## Crystals of two elements: calculated Fermi velocity and density of states near the Fermi level

For this exercise we take 9 crystals of two elements and tabulate their Fermi velocity and density of states near the Fermi level, values that were calculated with LDA using PySCF 2.15.1. The crystal structures used here had been relaxed beforehand with another method, r2SCAN. The mean atomic mass is fixed by the formula, so it is not among the calculated results.

\begin{tabular}{lrrrr}
\hline
crystal & structure & mean Fermi velocity (×10⁵ m/s) & mean atomic mass (u) & DOS within 0.2 eV of the Fermi level (states/eV per atom) \\
\hline
NbB2 & P6/mmm & 8.29 & 38.18 & 0.337 \\
LaTe & rock salt & 8.10 & 133.25 & 0.592 \\
LuAu & CsCl type & 7.07 & 185.97 & 0.487 \\
AlRu & CsCl type & 5.73 & 64.03 & 0.775 \\
NbN & NiAs type & 4.13 & 53.46 & 0.313 \\
LaI & NiAs type & 4.09 & 132.91 & 0.405 \\
Ta3Cu & Cu3Au type & 3.92 & 151.60 & 1.067 \\
HgSe & P6\_3/mmc & 2.08 & 139.78 & 0.501 \\
ZnO & CsCl type & 1.51 & 40.69 & 0.255 \\
\hline
\end{tabular}

Broadly speaking, the crystals with a higher density of states near the Fermi level are also those with a higher mean atomic mass, though the link is a tendency rather than a rule. One exception is AlRu compared with LuAu. Its density of states near the Fermi level of 0.775 states/eV per atom exceeds the 0.487 states/eV per atom of LuAu, while its mean atomic mass of 64.03 u is lower than the 185.97 u of LuAu. Of all the crystals in the table, Ta3Cu has the highest density of states near the Fermi level, 1.067 states/eV per atom, and ZnO the lowest, 0.255 states/eV per atom.